Calculations with r2SCAN in GPAW 26.7.0 gave the ionisation energy, minimum direct gap, electron affinity and mean nearest-neighbour distance shown here for 10 single layers.

| crystal | ionisation energy (eV) | minimum direct gap (eV) | electron affinity (eV) | mean nearest-neighbour distance (Å) |
|---|---|---|---|---|
| Ge2Sb2S5 | 5.53 | 0.82 | 4.77 | 2.6755 |
| Pt2SnTe6 | 4.92 | 0.91 | 4.40 | 2.7140 |
| GaTeCl | 6.94 | 2.91 | 4.20 | 2.3375 |
| PtSnTe4 | 5.02 | 0.70 | 4.80 | 2.7405 |
| WO2 | 6.55 | 2.16 | 5.04 | 2.0345 |
| CdS | 5.41 | 2.72 | 4.23 | 2.6692 |
| SnBi2Te4 | 5.26 | 1.08 | 4.28 | 3.1021 |
| Ga2SeS | 6.22 | 2.78 | 3.62 | 2.4052 |
| PtS2 | 6.66 | 2.16 | 4.62 | 2.3893 |
| GaAs | 5.40 | 1.57 | 4.76 | 2.3366 |

The mean nearest-neighbour distance is largest for SnBi2Te4 (3.1021 Å) and smallest for WO2 (2.0345 Å). The table shows a tendency for the ionisation energy to be lower in crystals whose mean nearest-neighbour distance is larger. An exception is Ga2SeS: its mean nearest-neighbour distance is larger than that of GaAs (2.4052 Å against 2.3366 Å), but its ionisation energy is higher (6.22 eV against 5.40 eV). For GaTeCl and GaAs, the mean nearest-neighbour distance is 2.3375 Å and 2.3366 Å respectively, nearly the same, whereas the ionisation energy is 6.94 eV and 5.40 eV.